For 10 crystals of space group P-4m2 that contain nickel, the table gives the elastic constant C13 and lattice parameter a as we calculate them with SevenNet-0, using SevenNet 0.13.0.

| crystal | C13 (GPa) | a (Å) |
|---|---|---|
| FeCo3Ni3Pd | 185.6 | 3.5669 |
| FeNi3Pd3Pt | 162.5 | 3.7265 |
| Fe2Co3Ni3 | 146.8 | 3.5366 |
| NiPd2IrGe2 | 139.9 | 3.7780 |
| TiAl2Co2Ni | 121.7 | 3.7554 |
| MnFeCo3Ni3 | 106.0 | 3.5399 |
| MnFeNi3Pd3 | 103.0 | 3.7274 |
| Ni2CuAg3Sn2 | 94.0 | 4.1512 |
| Mn2NiCuSb2 | 76.9 | 4.2489 |
| Mn2NiCuBiSb | 74.9 | 4.3273 |

The lattice parameter a tends to fall as the elastic constant C13 rises: where the elastic constant C13 is higher, the lattice parameter a is mostly smaller. The tendency does not hold for FeCo3Ni3Pd and Fe2Co3Ni3. Although FeCo3Ni3Pd has the higher elastic constant C13 of the two, 185.6 GPa against 146.8 GPa, its lattice parameter a of 3.5669 Å is larger than the 3.5366 Å of Fe2Co3Ni3. A second exception involves FeNi3Pd3Pt and MnFeCo3Ni3: FeNi3Pd3Pt has the higher elastic constant C13 (162.5 GPa against 106.0 GPa), yet its lattice parameter a is larger than that of MnFeCo3Ni3 (3.7265 Å against 3.5399 Å).